## Band gaps for crystals that contain phosphorus

We calculated band gaps for 15 crystals that contain phosphorus. The method was PBE0@PBE. The program was GPAW. The results are listed below. Before these calculations, all structures had been relaxed with r2SCAN. Unlike the other columns, the mean atomic mass needs no calculation. It is fixed by the formula.

```json
[
  {"crystal": "B2PN (P-4m2)", "mean atomic mass (u)": 16.7, "band gap (eV)": 2.7},
  {"crystal": "KPH2SeO3 (Cm)", "mean atomic mass (u)": 24.9, "band gap (eV)": 5.9},
  {"crystal": "KPTeH2O3 (Cm)", "mean atomic mass (u)": 31.0, "band gap (eV)": 4.8},
  {"crystal": "Mg2SiGeP4 (I-4)", "mean atomic mass (u)": 34.2, "band gap (eV)": 2.7},
  {"crystal": "Al2InBP4 (P3m1)", "mean atomic mass (u)": 37.9, "band gap (eV)": 1.6},
  {"crystal": "Al3InP4 (Pm)", "mean atomic mass (u)": 40.0, "band gap (eV)": 2.9},
  {"crystal": "Al5GaAs3P3 (P3m1)", "mean atomic mass (u)": 43.5, "band gap (eV)": 2.7},
  {"crystal": "Y2BeP2S (P-6m2)", "mean atomic mass (u)": 46.8, "band gap (eV)": 2.5},
  {"crystal": "Al3Ga2InAs2P4 (Cm)", "mean atomic mass (u)": 50.7, "band gap (eV)": 2.9},
  {"crystal": "AlGa3As3P (Cm)", "mean atomic mass (u)": 61.5, "band gap (eV)": 2.4},
  {"crystal": "GaInP2 (R3m)", "mean atomic mass (u)": 61.6, "band gap (eV)": 2.1},
  {"crystal": "Ga3As2P (Cc)", "mean atomic mass (u)": 65.0, "band gap (eV)": 2.4},
  {"crystal": "CaCd2P2 (P-3m1)", "mean atomic mass (u)": 65.4, "band gap (eV)": 2.2},
  {"crystal": "AlGa2In3As2P4 (Cm)", "mean atomic mass (u)": 65.4, "band gap (eV)": 2.1},
  {"crystal": "InP (wurtzite)", "mean atomic mass (u)": 72.9, "band gap (eV)": 2.0}
]
```

The band gap ranges from 1.6 eV for Al2InBP4 to 5.9 eV for KPH2SeO3. Crystals with a larger band gap mostly have a lower mean atomic mass. Ga3As2P and Al2InBP4 run against this tendency. The band gap of Ga3As2P is larger, at 2.4 eV against 1.6 eV. Yet its mean atomic mass is higher, at 65.0 u against 37.9 u.